# Computed defect formation energy and maximum shift of a host atom for a set of point defects in crystals that contain zinc

For 8 point defects in crystals that contain zinc, the defect formation energy and maximum shift of a host atom listed here were obtained from calculations with PBE, carried out in VASP.

```
crystal     crystal structure                                                                      defect  defect formation energy (eV)  max. shift of a host atom (Å)
ZnCd4Te3S2                R3m                         Cd vacancy (next to 1 S and 3 Te), cell of 29 atoms                           2.2                          0.366
ZnSiN2                   P3m1                                         Zn-on-Si antisite, cell of 36 atoms                           1.5                          0.248
MgZnCdO3                   Cm                                  Cd vacancy (site 1 of 2), cell of 35 atoms                           4.3                          0.236
ZnCoO3                    R-3                                         Co-on-Zn antisite, cell of 40 atoms                           0.9                          0.167
ZnS                  wurtzite  H interstitial, −0.5% biaxial strain in the (0001) plane, cell of 37 atoms                           2.3                          0.532
ZrZn2             cubic Laves                                            H interstitial, cell of 25 atoms                          -0.1                          0.098
Cu2ZnSnSe4                I-4                                         Cu-on-Sn antisite, cell of 32 atoms                           1.1                          0.189
ZnCdSn2O6                  R3                                         Zn-on-Cd antisite, cell of 40 atoms                          -0.3                          0.149
```

As a rule, the defect formation energy and the maximum shift of a host atom rise together in this table, although individual crystals may depart from this. Compare the Cd vacancy in MgZnCdO3 and the Cd vacancy in ZnCd4Te3S2: the defect formation energy is higher for the Cd vacancy in MgZnCdO3 (4.3 eV against 2.2 eV), whereas the maximum shift of a host atom of the Cd vacancy in MgZnCdO3 is smaller (0.236 Å against 0.366 Å). This does not follow the tendency. The values of maximum shift of a host atom lie between 0.098 Å, found for the H interstitial in ZrZn2, and 0.532 Å, found for the H interstitial in ZnS.

Only neutral defects are treated, and the pure elements serve as the reservoirs with which atoms are exchanged.